### Crystals that contain bismuth: density and volume per atom

The table lists density and volume per atom for 15 crystals that contain bismuth, calculated with LDA in SIESTA. Mean atomic masses are derived from the formulas, not from the calculations.

| crystal | structure | mean atomic mass (u) | density (g/cm³) | volume per atom (Å³) |
|---|---|---|---|---|
| PdBi2S6 | C2/m | 80 | 5.8 | 22.687 |
| Ga4BiSbAsP | Cm | 89 | 5.9 | 25.338 |
| In4BiSbP2 | Pmm2 | 106 | 5.9 | 29.877 |
| ScGe2BiSe5 | R3m | 88 | 6.0 | 24.351 |
| GeBiSbTe4 | I-4m2 | 131 | 6.8 | 31.712 |
| InBi2SbSe6 | R3m | 113 | 7.0 | 26.589 |
| NbBiTe3Se | Pmn2_1 | 127 | 7.3 | 29.108 |
| In2Bi | antifluorite | 146 | 7.4 | 32.594 |
| BiO2 | I4_1/amd | 80 | 7.5 | 17.809 |
| SnBi2Te4 | R-3m | 150 | 7.6 | 32.522 |
| Bi2Te2S | R-3m | 141 | 7.7 | 30.250 |
| Bi5SbTe7Se2 | P3m1 | 148 | 7.8 | 31.601 |
| BiClO | P4/nmm | 87 | 8.2 | 17.680 |
| Mg2In2HgBi | Pm | 115 | 8.2 | 23.291 |
| TaBiTe4 | P2/m | 150 | 8.4 | 29.539 |

The volume per atom ranges from 17.680 Å³ for BiClO to 32.594 Å³ for In2Bi. The data show a tendency for mean atomic mass to increase with volume per atom: entries with a larger volume per atom mostly have a higher mean atomic mass. GeBiSbTe4 and TaBiTe4 do not follow this tendency. GeBiSbTe4 has the larger volume per atom (31.712 Å³ against 29.539 Å³), but its mean atomic mass is lower (131 u against 150 u). A second exception is Ga4BiSbAsP against Mg2In2HgBi: the volume per atom of Ga4BiSbAsP is larger (25.338 Å³ against 23.291 Å³), yet its mean atomic mass is lower (89 u against 115 u).